## Calculated volume per atom and density of crystals that contain nitrogen

Here are the calculated volume per atom and density of 10 crystals that contain nitrogen. Method: r2SCAN, run in the unnamed code. Unlike the other columns, the mean atomic mass follows directly from the formula.

| crystal | structure | mean atomic mass (u) | volume per atom (Å³) | density (g/cm³) |
|---|---|---|---|---|
| Al2Ga4PN5 | P3m1 | 36.2 | 12.4 | 4.84 |
| Ti2N | I4_1/amd | 36.6 | 12.6 | 4.83 |
| Zr4NbN5 | R-3m | 52.8 | 11.8 | 7.44 |
| Mg3Al2N4 | C2/c | 20.3 | 10.8 | 3.13 |
| BeInN | Cmce | 45.9 | 13.4 | 5.70 |
| ZnMoN2 | P3m1 | 47.3 | 10.1 | 7.82 |
| Cr6Cu2CN | Fm-3m | 46.5 | 10.8 | 7.18 |
| GaIn3N4 | R3m | 58.8 | 14.5 | 6.71 |
| Ga5InN6 | P3m1 | 45.6 | 12.0 | 6.29 |
| Mo2N | P-31m | 68.6 | 12.2 | 9.35 |

In density, Mg3Al2N4 sits at the bottom with 3.13 g/cm³. Mo2N sits at the top with 9.35 g/cm³. In most cases, the crystal with the higher density also has the higher mean atomic mass.

Compare ZnMoN2 and GaIn3N4. ZnMoN2 has a higher density (7.82 g/cm³, against 6.71 g/cm³ for GaIn3N4), but a lower mean atomic mass (47.3 u, against 58.8 u). GaIn3N4 has heavier atoms but is less dense than ZnMoN2. The reason is that its atoms take up more room: 14.5 Å³ per atom against 10.1 Å³. Density is mean atomic mass over volume per atom.